We ran PBE in SIESTA 5.4.2 on 12 crystals of space group R-3m. What came out is the density of states near the Fermi level and Fermi velocity you see in the table. We didn't relax the structures in this step. They'd been relaxed with LDA before. The mean atomic mass isn't a calculated result. It follows straight from the formula.

```
crystal  mean atomic mass (u)  DOS within 0.2 eV of the Fermi level (states/eV per atom)  mean Fermi velocity (×10⁵ m/s)
TaCrC2                  64.24                                                       0.47                             4.0
TaNbC2                  74.47                                                       0.32                             7.8
ZrTiN2                  41.78                                                       0.37                             7.0
CoIr                   125.58                                                       1.31                             4.2
GePb                   139.91                                                       0.43                            10.8
AlRu                    64.03                                                       0.69                             4.4
NiCu3                   62.33                                                       0.50                             5.6
MnNi                    56.82                                                       1.59                             2.9
TaVC2                   63.98                                                       0.39                             5.2
TaWC2                   97.20                                                       0.36                             7.7
TaMoC2                  75.23                                                       0.42                             6.0
CuPt                   129.31                                                       0.51                             6.6
```

Now compare the Fermi velocity with the density of states near the Fermi level. A higher Fermi velocity mostly comes with a lower density of states near the Fermi level. The trend isn't perfect. Compare GePb with ZrTiN2. Fermi velocity: 10.8 ×10⁵ m/s and 7.0 ×10⁵ m/s. Density of states near the Fermi level: 0.43 states/eV per atom and 0.37 states/eV per atom. So GePb has the higher Fermi velocity, but its density of states near the Fermi level is higher. Which crystal has the highest Fermi velocity? That's GePb, at 10.8 ×10⁵ m/s. The lowest belongs to MnNi, at 2.9 ×10⁵ m/s. Take TaCrC2 4.0 ×10⁵ m/s, TaMoC2 6.0 ×10⁵ m/s, TaWC2 7.7 ×10⁵ m/s. One element swaps for the next one down the group. The Fermi velocity rises each time.